# Calculated formation energy, density and volume per atom for crystals that contain nitrogen

Using UPET 0.3.1 and PET-OMat-S+D3(BJ), the formation energy, density and volume per atom were calculated for 17 crystals that contain nitrogen, as listed in the table below. The column for the mean atomic mass is taken from the formula rather than from the calculations.

| crystal | structure | formation energy (eV/atom) | mean atomic mass (u) | density (g/cm³) | volume per atom (Å³) |
|---|---|---|---|---|---|
| Sn3N4 | P6_3/m | 0.156 | 59 | 5.825 | 16.78 |
| GeSn2N4 | Pm | 0.075 | 52 | 5.842 | 14.87 |
| Ga2InN3 | P-3m1 | -0.040 | 49 | 7.738 | 10.60 |
| ZnCdBrN | R3m | -0.142 | 68 | 6.785 | 16.62 |
| GaInN2 | P3m1 | -0.259 | 53 | 6.485 | 13.61 |
| InAlN2 | R-3m | -0.505 | 42 | 6.762 | 10.42 |
| SbPN2Cl4 | Cm | -0.513 | 40 | 2.708 | 24.73 |
| AsPN2Cl4 | Cm | -0.519 | 34 | 2.424 | 23.61 |
| B5SbN6 | Amm2 | -0.552 | 22 | 3.476 | 10.34 |
| InAlN2 | P3m1 | -0.680 | 42 | 5.437 | 12.96 |
| Sc2AlIn3N6 | P2/m | -0.769 | 45 | 6.538 | 11.54 |
| ScInN2 | C2 | -0.963 | 47 | 6.503 | 11.99 |
| MgSiN2 | P3m1 | -1.005 | 20 | 3.092 | 10.80 |
| Sc2GaN3 | Immm | -1.441 | 34 | 5.192 | 10.75 |
| Sc3Al2N5 | Immm | -1.774 | 26 | 4.265 | 10.08 |
| YSc5GaN7 | Cm | -1.776 | 34 | 4.962 | 11.51 |
| YScN2 | I4_1/amd | -1.972 | 40 | 5.228 | 12.85 |

Crystals with a higher formation energy mostly have a higher mean atomic mass as well. B5SbN6 does not fit this tendency. Its formation energy is higher than that of YScN2 (-0.552 eV/atom against -1.972 eV/atom), yet its mean atomic mass is lower (22 u against 40 u). The same break in the trend shows up for SbPN2Cl4 and ScInN2. Although SbPN2Cl4 has the higher formation energy of the two (-0.513 eV/atom versus -0.963 eV/atom), its mean atomic mass (40 u) is lower than that of ScInN2 (47 u). Sn3N4 has the highest formation energy in the table, at 0.156 eV/atom, and YScN2 the lowest, at -1.972 eV/atom. Averaged over the 6 crystals that contain scandium, the formation energy is -1.449 eV/atom. For the rest it is -0.362 eV/atom.